For 17 crystals that contain tellurium we list here the mean nearest-neighbour distance, minimum direct gap and density, which were obtained from calculations with r2SCAN, carried out in the unnamed code. The column of mean atomic masses is derived from the formulae and does not depend on the calculations.

| crystal | mean nearest-neighbour distance (Å) | minimum direct gap (eV) | density (g/cm³) | mean atomic mass (u) |
|---|---|---|---|---|
| RbBiTe2 (P6_3/mmc) | 3.3001 | 1.62 | 5.82 | 137.4 |
| MgSn2Pb3Te6 (C2/m) | 3.1250 | 0.82 | 6.99 | 137.4 |
| GeSn2Te3 (P-3m1) | 3.1021 | 0.23 | 6.29 | 115.5 |
| MgPb3Te2Se2 (R3m) | 3.0365 | 1.04 | 7.34 | 132.4 |
| NaLiTe2 (P6_3/mmc) | 2.9968 | 0.48 | 4.12 | 71.3 |
| MgCd4Te5 (R3m) | 2.8268 | 1.39 | 5.28 | 111.2 |
| GePb3TeSe3 (Cm) | 2.8194 | 0.46 | 7.24 | 132.3 |
| Ca2GaAgTe4 (I-42m) | 2.7734 | 1.74 | 4.27 | 96.0 |
| CaCu2Te2 (P-3m1) | 2.7394 | 1.50 | 5.89 | 84.5 |
| Mg3ZnTe4 (P-43m) | 2.7201 | 2.42 | 4.15 | 81.1 |
| Cd2Pb2TeS3 (R3m) | 2.7006 | 1.10 | 5.48 | 107.9 |
| BeCd5Te4Se2 (P3m1) | 2.6644 | 0.72 | 5.54 | 103.3 |
| ZnAlSbTe (R3m) | 2.6392 | 1.62 | 4.89 | 85.4 |
| Mg3BeTe4 (P-43m) | 2.6116 | 3.00 | 4.00 | 74.0 |
| Zn4CdTeSe4 (R3m) | 2.4964 | 0.24 | 5.44 | 81.7 |
| Zn6Te3SeS2 (P31m) | 2.4356 | 0.84 | 5.19 | 76.5 |
| LiAgB2Te4 (I-4) | 2.4131 | 1.71 | 5.63 | 80.9 |

The largest mean nearest-neighbour distance in the table belongs to RbBiTe2 and the smallest to LiAgB2Te4, the two values being 3.3001 Å and 2.4131 Å. The mean atomic mass and the mean nearest-neighbour distance tend to go together: where the mean atomic mass is higher, the mean nearest-neighbour distance is mostly larger as well. A departure from this tendency is seen for BeCd5Te4Se2 and NaLiTe2. Of the two, BeCd5Te4Se2 has the higher mean atomic mass, 103.3 u compared with 71.3 u, whereas its mean nearest-neighbour distance, 2.6644 Å, is smaller than the 2.9968 Å of NaLiTe2.